Band gap and formation energy of crystals of space group Imm2 that contain tellurium

The table below lists band gap and formation energy for 9 crystals of space group Imm2 that contain tellurium, calculated with PBEsol in CP2K.

| crystal | band gap (eV) | formation energy (eV/atom) |
|---|---|---|
| WMo2TeO12 | 0.38 | −1.573 |
| Zn5TeSe2S2 | 1.03 | −0.659 |
| Sc2GeTe2Se2 | 0.20 | −1.042 |
| Hg3Te2Se | 0.00 | −0.144 |
| CdHg2Te3 | 0.00 | −0.195 |
| ZnHg2Te3 | 0.00 | −0.352 |
| GeSb2Te2Se2 | 0.00 | −0.096 |
| Zn3Te2Se | 0.92 | −0.468 |
| Cd3Te2Se | 0.40 | −0.411 |

Of all entries, GeSb2Te2Se2 shows the highest formation energy and WMo2TeO12 the lowest: −0.096 eV/atom against −1.573 eV/atom. Formation energy generally runs against band gap: crystals whose band gap is larger mostly have a lower formation energy.

The tendency does not hold for Zn5TeSe2S2 and WMo2TeO12. With band gap values of 1.03 eV and 0.38 eV, the formation energy of Zn5TeSe2S2 is higher: −0.659 eV/atom against −1.573 eV/atom. Zn3Te2Se and Sc2GeTe2Se2 also break the tendency. Zn3Te2Se has the larger band gap of the two, 0.92 eV against 0.20 eV, but its formation energy of −0.468 eV/atom is higher than the −1.042 eV/atom of Sc2GeTe2Se2. Averaged over the 3 crystals that contain mercury, formation energy is −0.230 eV/atom. Over the other crystals it is −0.708 eV/atom. Some of these crystals exist only on paper. Calculations of this kind cannot show whether all of them can be made.